### Table of formation energy, volume per atom and density of states near the Fermi level for crystals that contain tungsten

The following table holds calculated values. It gives the formation energy, volume per atom and density of states near the Fermi level for 7 crystals that contain tungsten. The calculations used LDA in Quantum ESPRESSO 7.5. The column for mean atomic mass needs no calculation. It is taken from the chemical formula.

\begin{tabular}{lrrrr}
\hline
crystal & formation energy (eV/atom) & mean atomic mass (u) & volume per atom (Å³) & DOS within 0.2 eV of the Fermi level (states/eV per atom) \\
\hline
AlCuWMo (F-43m) & 0.1734 & 92.58 & 14.084 & 0.550 \\
WMo4 (Fmmm) & 0.0011 & 113.53 & 15.161 & 0.598 \\
TaCo3CuW (R3m) & -0.0408 & 100.86 & 11.799 & 1.299 \\
Nb2W (I4/mmm) & -0.0456 & 123.22 & 16.465 & 0.900 \\
TaWMo (Fmm2) & -0.0882 & 153.58 & 15.769 & 0.464 \\
AlCo2W (P4/mmm) & -0.3527 & 82.17 & 11.612 & 0.431 \\
HfWB2 (Amm2) & -0.7249 & 95.99 & 11.026 & 0.170 \\
\hline
\end{tabular}

Among these crystals, the volume per atom is largest for Nb2W (16.465 Å³). It is smallest for HfWB2 (11.026 Å³). In most cases, the crystal with the higher mean atomic mass also has the larger volume per atom. TaCo3CuW and AlCuWMo go against this tendency. The mean atomic mass of TaCo3CuW is higher, at 100.86 u against 92.58 u. Yet its volume per atom is smaller, at 11.799 Å³ against 14.084 Å³. Consider the 3 crystals that contain molybdenum. Their volume per atom has a mean of 15.005 Å³. The other crystals have a mean volume per atom of 12.726 Å³.